This table contains calculated values of volume per atom and formation energy for 9 crystals that contain tin. The calculations used PBEsol and were carried out in GPAW.

| crystal | volume per atom (Å³) | formation energy (eV/atom) |
|---|---|---|
| Li2AlGa2Sn (Cm) | 19.23 | −0.1982 |
| Sn4TeSe2S (Pmm2) | 26.83 | −0.3798 |
| CdSnH3F3 (Pmmm) | 16.71 | −0.9354 |
| GeSn3Se4 (P4/mmm) | 24.98 | −0.3781 |
| NiCuSn2 (P3m1) | 17.41 | −0.1965 |
| In2Au9Sn (P-3m1) | 18.25 | −0.1063 |
| SrTi2SnO6 (P4mm) | 12.13 | −2.7550 |
| CsRbSnI4Br2 (I-4m2) | 39.96 | −1.2059 |
| CoNiPd2Si2Sn2 (Pm) | 15.63 | −0.3528 |

Volume per atom ranges from 12.13 Å³ for SrTi2SnO6 to 39.96 Å³ for CsRbSnI4Br2. Sorting the entries by volume per atom does not produce any recognizable order in formation energy.